# Maximum gap near the Fermi level and maximum atomic spin moment of point defects in crystals that contain silicon

For 10 point defects in crystals that contain silicon we now have maximum gap near the Fermi level and maximum atomic spin moment, calculated at the rSCAN level in VASP. They are all in the table. The structures used here were relaxed with r2SCAN first.

| crystal | crystal structure | defect | max. gap near the Fermi level (eV) | max. spin moment of an atom (μB) |
|---|---|---|---|---|
| Y2Si2O7 | C2/m | Sr-doped, cell of 33 atoms | 5.253 | 0.23 |
| Cs2SiF6 | Fm-3m | Cu interstitial, cell of 37 atoms | 2.183 | 0.34 |
| HfSi2Ge2SnN8 | P1 | Si vacancy (site 2 of 2), cell of 27 atoms | 0.627 | 0.60 |
| Ni2SiO4 | spinel | 12.5% C | 0.294 | 1.67 |
| ZrHfSi2O8 | P-4m2 | 12.5% N | 1.034 | 0.58 |
| SiGeO4 | P2_1/c | Ge vacancy, cell of 35 atoms | 3.270 | 0.60 |
| SiO2 | P6_322 | Sb-doped, cell of 36 atoms | 3.056 | 0.25 |
| Mg2SiO4 | P-3m1 | Bi-doped, cell of 42 atoms | 3.101 | 0.27 |
| MgSiN2 | I-42d | N interstitial, cell of 33 atoms | 1.305 | 0.46 |
| SrSiO3 | C2/c | Sb-doped, cell of 30 atoms | 1.749 | 0.27 |

The maximum gap near the Fermi level runs from 0.294 eV for Ni2SiO4 with 12.5% C up to 5.253 eV for Sr-doped Y2Si2O7. There is a general tendency for a larger maximum atomic spin moment to come with a smaller maximum gap near the Fermi level. The Ge vacancy in SiGeO4 and Sb-doped SrSiO3 don't fit this. The maximum atomic spin moment of the Ge vacancy in SiGeO4 is larger (0.60 μB vs. 0.27 μB), but its maximum gap near the Fermi level of 3.270 eV is larger than the 1.749 eV of Sb-doped SrSiO3.